Below are calculated band gaps for 11 crystals of space group Fm-3m. Method: PBE, program: VASP 6.6.1. Before these calculations, the structures had been relaxed with r2SCAN. Mean atomic mass comes from the formula alone, not from the calculations.

| crystal | mean atomic mass (u) | band gap (eV) |
|---|---|---|
| Cs2InAgCl6 | 70 | 1.046 |
| Cs2InAgBr6 | 97 | 0.232 |
| Cs2PdF6 | 54 | 2.294 |
| Cs2NaInCl6 | 62 | 3.120 |
| Sr2NbInO6 | 48 | 3.656 |
| Cs2InAgI6 | 125 | 0.000 |
| Na3YCl6 | 37 | 3.915 |
| Cs2PtI6 | 136 | 0.558 |
| Cs2InAgF6 | 60 | 2.092 |
| Ba2CaMoO6 | 51 | 2.151 |
| Sr2ZrTiO6 | 41 | 2.444 |

The largest band gap belongs to Na3YCl6 (3.915 eV), the smallest to Cs2InAgI6 (0.000 eV). Band gap and mean atomic mass tend to move in opposite directions here. The crystals with a larger band gap mostly show a lower mean atomic mass. Compare Cs2NaInCl6 and Ba2CaMoO6: Cs2NaInCl6 has a band gap of 3.120 eV and Ba2CaMoO6 one of 2.151 eV, so Cs2NaInCl6 has the larger band gap. Its mean atomic mass is higher, though: 62 u for Cs2NaInCl6, 51 u for Ba2CaMoO6. Cs2InAgF6 2.092 eV, Cs2InAgCl6 1.046 eV, Cs2InAgBr6 0.232 eV, Cs2InAgI6 0.000 eV: a step down the group each time, and each time a drop in the band gap. Mean band gap: 0.843 eV for the 4 crystals that contain silver, 2.591 eV for all others.